Minimum direct gap, electron affinity and ionisation energy of films with (001) faces

The table below lists the minimum direct gap, electron affinity and ionisation energy of 10 films with (001) faces, calculated with PBE in CP2K 2026.2. The structures used here come from an earlier relaxation with PBEsol.

| crystal | crystal structure | film | minimum direct gap (eV) | electron affinity (eV) | ionisation energy (eV) |
|---|---|---|---|---|---|
| AlGaCu2O4(001) | Pnnm | 5.8 Å | 0.988 | 3.78 | 4.8 |
| MgTa2O6(001) | P4_2/mnm | 4.6 Å | 1.659 | 5.72 | 7.4 |
| PdPtSe4(001) | P2_1/c | 11.8 Å | 0.448 | 4.42 | 4.6 |
| MgZnO2(001) | – | 11 Å, Zn at the surface | 2.901 | 3.04 | 4.5 |
| Si(001) | diamond | 12.2 Å, H-capped | 1.219 | 3.75 | 5.0 |
| SnF2(001) | P4_12_12 | 10.3 Å | 2.926 | 2.54 | 5.5 |
| SnO2(001) | Pa-3 | 10.2 Å | 0.604 | 6.96 | 7.6 |
| SiO2(001) | P4_32_12 | 7.0 Å | 3.527 | 4.62 | 8.1 |
| Na3PTeS3(001) | – | 14 Å, Te at the surface | 1.673 | 3.86 | 5.5 |
| YNbO4(001) | P2_1 | 10.6 Å | 2.873 | 0.89 | 3.5 |

SiO2(001) has the highest ionisation energy in the table, at 8.1 eV, and YNbO4(001) the lowest, at 3.5 eV. Crystals with a larger electron affinity mostly have a higher ionisation energy as well. PdPtSe4(001) and SnF2(001) go against this: PdPtSe4(001) has an electron affinity of 4.42 eV and SnF2(001) one of 2.54 eV, but the ionisation energy is 4.6 eV for PdPtSe4(001) and 5.5 eV for SnF2(001), so that of PdPtSe4(001) is lower.